Comparing change in volume per atom and distance to the site's neighbours across germanium-doped crystals

Each row of the table is one of 15 germanium-doped crystals. The columns hold change in volume per atom and distance to the site's neighbours, and these were computed in Quantum ESPRESSO with PBEsol.

\begin{tabular}{lrrrr}
\hline
crystal & crystal structure & defect & change in volume (\%) & mean distance to neighbours (Å) \\
\hline
Na3In2Ag & Fd-3m & Ge-doped, cell of 24 atoms & -1.30 & 3.09 \\
KInSn & half-Heusler & Ge-doped, cell of 24 atoms & -0.07 & 3.12 \\
B2PN & P3m1 & Ge-doped, cell of 36 atoms & 0.43 & 1.96 \\
CsAlO2 & I4\_1/amd & Ge-doped, −1\% biaxial strain in the (001) plane, cell of 32 atoms & 2.20 & 1.87 \\
GaIn5As5P & P3m1 & Ge-doped, cell of 36 atoms & -0.04 & 2.58 \\
Al2BAsP2 & I-4m2 & Ge-doped, cell of 30 atoms & 3.35 & 2.49 \\
SnSe & rock salt & Ge-doped, cell of 32 atoms & -0.65 & 2.90 \\
AlGa3In2Sb6 & P3m1 & Ge-doped, cell of 36 atoms & -0.77 & 2.68 \\
SiC & R3m & Ge-doped, cell of 40 atoms & 4.09 & 2.15 \\
NaBi2 & cubic Laves & Ge-doped, cell of 24 atoms & -1.98 & 3.10 \\
AlPtMo6 & Pm-3 & Ge-doped, cell of 32 atoms & -0.08 & 2.75 \\
AlGaInN3 & P3m1 & Ge-doped, cell of 36 atoms & 3.73 & 2.41 \\
SiO2 & P3\_221 & Ge-doped, cell of 27 atoms & 0.54 & 1.74 \\
In2CuAgTe4 & I-4 & Ge-doped, cell of 32 atoms & -0.55 & 2.77 \\
GaInO3 & R3c & Ge-doped, cell of 40 atoms & 0.84 & 1.95 \\
\hline
\end{tabular}

- Ge-doped SiC has the largest change in volume per atom in the table, 4.09 %. At the other end, Ge-doped NaBi2 has the smallest change in volume per atom, -1.98 %.
- For most crystals here, the distance to the site's neighbours and the change in volume per atom change in opposite directions. A larger distance to the site's neighbours usually comes with a smaller change in volume per atom.
- The tendency does not hold everywhere. Take Ge-doped KInSn and Ge-doped AlGa3In2Sb6. The distance to the site's neighbours of Ge-doped KInSn is 3.12 Å and that of Ge-doped AlGa3In2Sb6 is 2.68 Å, so Ge-doped KInSn has the larger distance to the site's neighbours. Even so, the change in volume per atom of Ge-doped KInSn is larger than that of Ge-doped AlGa3In2Sb6, -0.07 % compared with -0.77 %.